This memo covers 6 crystals of space group I2_12_12_1 that contain carbon. Their lattice parameter a and density were calculated with VASP using r2SCAN, and the results are tabulated below. Unlike the other columns, the mean atomic mass is fixed by the formula and not calculated.

```
crystal,a (Å),density (g/cm³),mean atomic mass (u)
MgZnC2N4,5.5030,2.6,21
BePbTeC,4.5427,6.1,89
TiBeTeC,4.7045,4.5,49
SiC,4.3778,3.0,20
BeGeTeC,4.9554,5.4,55
BeSnTeC,5.1616,5.7,67
```

A higher mean atomic mass tends to go with a higher density, although not in every case. MgZnC2N4 and SiC are an exception: the mean atomic mass of MgZnC2N4 is higher (21 u against 20 u), but its density of 2.6 g/cm³ is lower than that of SiC (3.0 g/cm³). MgZnC2N4 has heavier atoms than SiC yet the lower density. This is due to its larger volume per atom, 13.4 Å³ as opposed to 11.0 Å³. Where a single element is exchanged for its heavier group neighbour, the density goes up at each step (BeGeTeC 5.4 g/cm³, BeSnTeC 5.7 g/cm³, BePbTeC 6.1 g/cm³).

These results say nothing about whether every crystal listed can be synthesised. Some are known only from calculation.